**Crystals that contain arsenic and their calculated Young's modulus and longitudinal speed of sound**

Let's start with the table. It holds the Young's modulus and longitudinal speed of sound of 14 crystals that contain arsenic, all computed with GFN1-xTB in tblite 0.8.0.

```
crystal,structure,Young's modulus (GPa),longitudinal speed of sound (km/s)
AlB5As2P4,Cm,226.5,8.494
Al2Ga4As3P3,C2,83.9,5.086
Ga3InAs2P2,Pm,81.5,4.795
GaAs,R-3m,65.2,4.185
In4AsP2N,R3m,43.5,3.977
Al3AsP2,I-4m2,89.4,6.414
Ga7As2P5,R3m,89.7,5.239
Al2Ga5SbAs6,R3m,55.7,4.245
Al3As2P,P6_3mc,80.9,5.701
Al2GaAs3,Cc,74.5,4.859
Al6AsP5,P3m1,90.9,6.785
Ga3BAs4,P-43m,83.2,4.666
AlGa3SbAs3,R3m,62.1,4.265
Ga4SbAsP2,I-42m,81.0,4.775
```

The Young's modulus and the longitudinal speed of sound mostly go up together here. Where the Young's modulus is higher, the longitudinal speed of sound is usually higher too. Not every pair fits. For Ga3BAs4 the Young's modulus is 83.2 GPa and for Al3As2P it is 80.9 GPa, so Ga3BAs4 is ahead there. Its longitudinal speed of sound, however, is lower: 4.666 km/s for Ga3BAs4, 5.701 km/s for Al3As2P. The same thing happens with Ga4SbAsP2 and Al2GaAs3. Ga4SbAsP2 has a higher Young's modulus than Al2GaAs3 (81.0 GPa versus 74.5 GPa), and still its longitudinal speed of sound is lower, 4.775 km/s compared with 4.859 km/s. If you scan the longitudinal speed of sound column, the top value belongs to AlB5As2P4 with 8.494 km/s and the bottom value to In4AsP2N with 3.977 km/s.